Covered here: 9 point defects in crystals that contain tungsten, each with its change in volume per atom, density of states near the Fermi level and distance to the site's neighbours as calculated by HSE06 in the unnamed code.

| crystal | crystal structure | defect | change in volume (%) | DOS within 0.4 eV of the Fermi level (states/eV per atom) | mean distance to neighbours (Å) |
|---|---|---|---|---|---|
| Ta15W | Pm-3m | Nb-doped, cell of 32 atoms | -0.030 | 1.0 | 2.89 |
| W | bcc | 3.12% La | 1.597 | 0.3 | 2.80 |
| Ir3W | P6_3/mmc | Ag-doped, cell of 24 atoms | 0.773 | 0.4 | 2.76 |
| Rh3W | P6_3/mmc | Ag-doped, cell of 24 atoms | 1.023 | 0.5 | 2.74 |
| WSi2 | I4/mmm | Ca-doped, cell of 27 atoms | 3.424 | 0.2 | 2.72 |
| W2B | I4/mcm | Ga-doped, cell of 24 atoms | 3.031 | 0.4 | 2.47 |
| WN | WC type | Ag-doped, cell of 36 atoms | 1.651 | 0.3 | 2.35 |
| WB3 | R-3m | 25% V | -1.916 | 0.1 | 2.28 |
| NbWSi2C4 | P3m1 | N-doped, cell of 32 atoms | -0.570 | 0.2 | 2.06 |

At 3.424 %, the change in volume per atom of Ca-doped WSi2 is the largest listed. WB3 with 25% V sits at the other end with -1.916 %. Between distance to the site's neighbours and change in volume per atom, the table shows no evident link.